### Crystals of space group Cm that contain oxygen: calculated band gap, effective electron mass and formation energy

This table holds calculated values, not measured ones: the band gap, effective electron mass and formation energy of 16 crystals of space group Cm that contain oxygen, obtained with PBE in CP2K.

```
crystal,band gap (eV),electron mass (mₑ),formation energy (eV/atom)
LuAl3O6,3.9,0.4,-3.02
Na3LiC2O6,3.8,0.7,-1.72
LaY2ScO6,3.3,1.2,-3.42
La2LuAlO6,3.2,0.4,-3.18
ZrSiSn2O8,3.1,1.1,-2.06
Lu2TaPO8,2.9,1.3,-2.80
ZrSiN2O,2.8,1.3,-1.69
Sc2GaInO6,2.6,0.4,-2.53
Al2WSnO8,1.9,2.2,-2.24
ZrTa2HgO8,1.7,0.8,-2.54
MgZnGe2O6,1.7,0.3,-1.74
HfW2SnN4O4,1.7,1.1,-1.32
Zn3SnO4,0.8,0.6,-1.21
Tl6SbPO6,0.4,1.0,-0.90
Ba4Cu2Se3O3,0.3,0.6,-1.55
Zn3CdO4,0.3,0.1,-1.29
```

As a tendency, the formation energy falls as the band gap rises in this table. The tendency does not hold for Na3LiC2O6 and ZrTa2HgO8. The band gap of Na3LiC2O6 is 3.8 eV and that of ZrTa2HgO8 is 1.7 eV, but the formation energy of Na3LiC2O6, -1.72 eV/atom, is higher than the -2.54 eV/atom of ZrTa2HgO8. The tendency is likewise broken by Zn3SnO4 and Ba4Cu2Se3O3: the band gap is larger for Zn3SnO4 (0.8 eV) than for Ba4Cu2Se3O3 (0.3 eV), but the formation energy is higher for Zn3SnO4 (-1.21 eV/atom) than for Ba4Cu2Se3O3 (-1.55 eV/atom). The 3 crystals that contain zinc have a mean band gap of 0.9 eV, the others one of 2.4 eV.

Measured band gaps are usually larger than those calculated with PBE.